For 8 iodine-doped crystals, we calculated the distance to the site's neighbours, maximum gap near the Fermi level and change in volume per atom with r2SCAN, using VASP 6.6.1. The results are given below.

```
crystal   crystal structure                     defect  mean distance to neighbours (Å)  max. gap near the Fermi level (eV)  change in volume (%)
Mg3ZnTe4              P-43m  I-doped, cell of 32 atoms                           3.1022                                2.34                 1.471
Cs3RbBr4              Im-3m  I-doped, cell of 32 atoms                           3.8041                                4.76                 1.498
CdS             zinc blende  I-doped, cell of 32 atoms                           3.0046                                1.48                 3.553
Mg2SeS                P-4m2  I-doped, cell of 32 atoms                           2.9528                                3.16                 2.218
CuBr            zinc blende  I-doped, cell of 32 atoms                           2.5547                                0.94                 1.188
BaClF                P4/nmm  I-doped, cell of 24 atoms                           3.4334                                5.42                 3.502
MgCdS2               P4/mmm  I-doped, cell of 32 atoms                           2.9226                                0.67                 3.399
PbClF                P4/nmm  I-doped, cell of 24 atoms                           3.4460                                3.40                 4.171
```

The maximum gap near the Fermi level mostly increases together with the distance to the site's neighbours. I-doped Mg3ZnTe4 departs from this trend. Its distance to the site's neighbours is larger than that of I-doped Mg2SeS (3.1022 Å against 2.9528 Å), yet its maximum gap near the Fermi level is smaller (2.34 eV against 3.16 eV).